Calculated values for crystals of space group C2/m: volume per atom, band gap and density

For 12 crystals of space group C2/m, the volume per atom, band gap and density were computed with VASP using r2SCAN+D3(BJ). The values are collected in the table below. Only the mean atomic mass is independent of the calculations. It is obtained from the formula of each crystal.

```
crystal       volume per atom (Å³)  mean atomic mass (u)  band gap (eV)  density (g/cm³)
Sb2S3                         25.4                  67.9           1.34             4.45
PdBi2                         25.1                 174.8           0.00            11.59
Bi2Te2O                       27.7                 137.8           0.66             8.27
Bi2S3                         25.8                 102.8           1.01             6.62
Ga2Se5                        24.8                  76.3           1.41             5.10
ZrHfS4                        22.4                  66.3           1.21             4.91
InCuBr4                       26.7                  83.0           0.71             5.16
CuCl2                         21.1                  44.8           0.66             3.52
ZrTi2Sn2Se10                  24.6                  80.9           0.31             5.46
Sb2TeSe2                      29.1                 105.8           0.19             6.04
TiPt3Se8                      21.6                 105.4           0.00             8.11
SnH4N2F2                       9.2                  21.0           3.81             3.81
```

A higher mean atomic mass generally goes along with a smaller band gap in this table. Counter to this trend, the mean atomic mass of Ga2Se5 (76.3 u) is higher than that of CuCl2 (44.8 u), and yet the band gap of Ga2Se5 (1.41 eV) is larger than that of CuCl2 (0.66 eV).